The table below lists the substitution energy and distance to the site's neighbours of 10 point defects in crystals that contain phosphorus, calculated with r2SCAN in VASP.

| crystal | crystal structure | defect | substitution energy (eV) | mean distance to neighbours (Å) |
|---|---|---|---|---|
| Na4HgP2 | R-3m | Sn-doped, cell of 28 atoms | 1.7 | 2.6555 |
| BPS4 | I-4 | Hg-doped, cell of 30 atoms | 2.5 | 2.4753 |
| Ga2InAs2P | P3m1 | Pb-doped, cell of 24 atoms | 1.6 | 2.6918 |
| SrZn2P2 | P-3m1 | Cu-doped, cell of 30 atoms | 0.9 | 2.4313 |
| Al3In2AsP4 | R3m | Sn-doped, cell of 40 atoms | 1.6 | 2.5346 |
| B5Sb2AsP2 | R3m | Sn-doped, cell of 30 atoms | 0.6 | 2.2219 |
| In4PN3 | P-43m | Si-doped, cell of 32 atoms | 2.7 | 2.4561 |
| AlGa5P3N3 | P3m1 | C-doped, cell of 48 atoms | 1.3 | 2.0230 |
| ZrRuP | P-62m | As-doped, cell of 27 atoms | 0.7 | 2.6970 |
| CaCuP | P6_3/mmc | Si-doped, cell of 24 atoms | 1.6 | 2.3220 |

The distance to the site's neighbours ranges from 2.0230 Å for C-doped AlGa5P3N3 to 2.6970 Å for As-doped ZrRuP. The distance to the site's neighbours does not follow the substitution energy in any clear way here. The defects are neutral, and their energies are given for atoms exchanged with the pure elements.